## Point defects in crystals that contain nitrogen, calculated maximum gap near the Fermi level and maximum atomic spin moment

This table holds calculated maximum gap near the Fermi level and maximum atomic spin moment of 15 point defects in crystals that contain nitrogen. Method: PBEsol, program: GPAW 26.7.0. Before these calculations, each structure was relaxed with PBE.

| crystal | crystal structure | defect | max. gap near the Fermi level (eV) | max. spin moment of an atom (μB) |
|---|---|---|---|---|
| Si2N2O | Cmc2_1 | Si vacancy, cell of 29 atoms | 4.208 | 0.36 |
| Ge3N4 | P6_3/m | Ge vacancy, cell of 27 atoms | 0.974 | 0.35 |
| Si5GeN8 | Pm | N interstitial, cell of 29 atoms | 1.911 | 0.29 |
| SiGe5N8 | I-4 | Ge vacancy (site 1 of 2), cell of 27 atoms | 1.263 | 0.26 |
| Ga5InN6 | P3m1 | Ga vacancy (site 5 of 5), cell of 35 atoms | 0.269 | 0.26 |
| GaAlN2 | P3m1 | Ga vacancy (site 3 of 3), cell of 47 atoms | 1.114 | 0.25 |
| GaN | wurtzite | Ga vacancy, cell of 35 atoms | 1.173 | 0.24 |
| InAlN2 | I-42d | Al vacancy, cell of 31 atoms | 0.209 | 0.24 |
| ScAlGaN3 | P3m1 | N interstitial, cell of 37 atoms | 0.593 | 0.21 |
| YAl3N4 | P3m1 | C-doped, cell of 32 atoms | 1.540 | 0.18 |
| Sr2NCl | R-3m | In-doped, cell of 28 atoms | 0.721 | 0.13 |
| Si3N4 | P6_3/m | N vacancy (site 1 of 2), cell of 27 atoms | 2.275 | 0.11 |
| AlGa2N3 | I-4m2 | N vacancy (next to 4 Ga), cell of 29 atoms | 1.980 | 0.06 |
| Si2GeN4 | I-42d | Al-doped, cell of 28 atoms | 2.970 | 0.03 |
| Si2PbN4 | I-42d | Al-doped, cell of 28 atoms | 0.978 | 0.03 |

Of all crystals here, the Si vacancy in Si2N2O has the largest maximum gap near the Fermi level and the Al vacancy in InAlN2 the smallest. Sorting by the maximum atomic spin moment leaves the maximum gap near the Fermi level without a clear pattern. The 6 crystals that contain silicon have a mean maximum gap near the Fermi level of 2.268 eV, the others one of 0.953 eV.